PBEsol calculations in VASP 6.6.1 give the minimum direct gap and density shown below for 11 crystals that contain fluorine. Unlike the other columns, the mean atomic mass follows from the formula alone.

```
crystal	structure	minimum direct gap (eV)	density (g/cm³)	mean atomic mass (u)
Rb2KScF6	Fm-3m	6.500	3.348	37
K2Na3F5	R-3m	6.042	2.726	24
Ca4ClF7	Pm	5.932	3.005	27
BaGaBO3F2	P6_3/m	5.539	5.160	38
MgZnF4	Cmmm	4.820	4.062	28
Pb2OF2	P4_2/nmc	2.942	8.202	94
Na3TeF	Pm-3m	2.444	3.518	43
Sc2In2N3F3	C2	1.965	5.161	42
Ga4P3F3	Cm	1.920	4.197	43
TlSbF8	Amm2	1.648	5.759	48
LaMg2Te3F	P-6m2	1.394	5.647	84
```

Crystals whose mean atomic mass is higher tend to have a smaller minimum direct gap. An exception: Pb2OF2 has the higher mean atomic mass (94 u against 43 u for Ga4P3F3) but a larger minimum direct gap (2.942 eV against 1.920 eV).